**Crystals of space group P3m1 that contain nitrogen and their transverse speed of sound and elastic constant C33**

The table below lists transverse speed of sound and elastic constant C33 for 9 crystals of space group P3m1 that contain nitrogen, all calculated at the PET-OMAD-S level with UPET 0.3.1.

```
crystal,transverse speed of sound (km/s),C33 (GPa)
NbW2CN2,3.643,664
WSiN2,3.769,467
AlIn2N3,3.175,295
AlIn5N6,2.865,248
InBSbN,2.559,218
Sc3GaIn4N8,3.014,200
Al2InP2N,3.395,180
Ga3SbPN,2.161,152
Y3AlN4,2.334,98
```

For transverse speed of sound, the range runs from 2.161 km/s for Ga3SbPN up to 3.769 km/s for WSiN2. As a rule, a higher transverse speed of sound goes along with a higher elastic constant C33 in this table. Against this trend, Al2InP2N has a higher transverse speed of sound than AlIn5N6 (3.395 km/s and 2.865 km/s), but its elastic constant C33 of 180 GPa is lower than the 248 GPa of AlIn5N6.